Runs in MACE with MACE-MPA-0 gave the minimum optical phonon frequency, maximum zone-centre phonon frequency without LO shift and mean nearest-neighbour distance of the 18 crystals that contain tantalum listed in the table.

\begin{tabular}{lrrrr}
\hline
crystal & structure & min. optical phonon at Γ (cm⁻¹) & max. phonon at Γ, no LO shift (cm⁻¹) & mean nearest-neighbour distance (Å) \\
\hline
TaMoO4 & P2\_1/c & -53.51 & 753.1 & 2.026 \\
Ta3NiSi4 & Pm & 79.08 & 441.8 & 2.423 \\
NaScTa2O6 & Fm-3m & -269.71 & 885.9 & 2.157 \\
Ta4VCr2N7 & C2/m & -94.19 & 539.5 & 2.087 \\
TaCrWP3 & P3m1 & 92.99 & 288.1 & 2.384 \\
TiTaAl9W & Fmm2 & 81.48 & 376.9 & 2.644 \\
TaNb3N4 & Cm & 128.09 & 547.9 & 2.223 \\
Ta3Nb2P5 & Cm & 84.95 & 261.9 & 2.507 \\
HfTaSiGe & Pm & 76.01 & 368.1 & 2.568 \\
KScTaAlO6 & P4mm & -145.60 & 770.2 & 2.049 \\
Na2TaNbO6 & C2/c & 24.19 & 723.7 & 2.064 \\
ScTaSi2O8 & I-4 & 175.47 & 843.4 & 1.739 \\
Ba2YTaO6 & C2/m & 22.21 & 770.0 & 2.203 \\
TiTaSi & half-Heusler & 133.67 & 310.3 & 2.615 \\
Ta2S5 & Cmmm & -116.84 & 362.2 & 2.379 \\
Ta2AlCN2 & Pm & 66.67 & 537.0 & 2.086 \\
TaVN2 & Pmm2 & 136.55 & 498.9 & 2.135 \\
Y2Ta2O9 & C2/m & -432.77 & 906.2 & 1.993 \\
\hline
\end{tabular}

Crystals with a higher maximum zone-centre phonon frequency without LO shift mostly had a smaller mean nearest-neighbour distance. NaScTa2O6 and TaMoO4 were one exception. Although NaScTa2O6 had the higher maximum zone-centre phonon frequency without LO shift (885.9 cm⁻¹, against 753.1 cm⁻¹ for TaMoO4), its mean nearest-neighbour distance of 2.157 Å was larger than the 2.026 Å of TaMoO4. The largest mean nearest-neighbour distance in the table was found for TiTaAl9W, at 2.644 Å. The smallest mean nearest-neighbour distance was that of ScTaSi2O8, at 1.739 Å. In the phonon table, a minus sign marked an imaginary frequency. A structure with such a frequency was not stable in this form.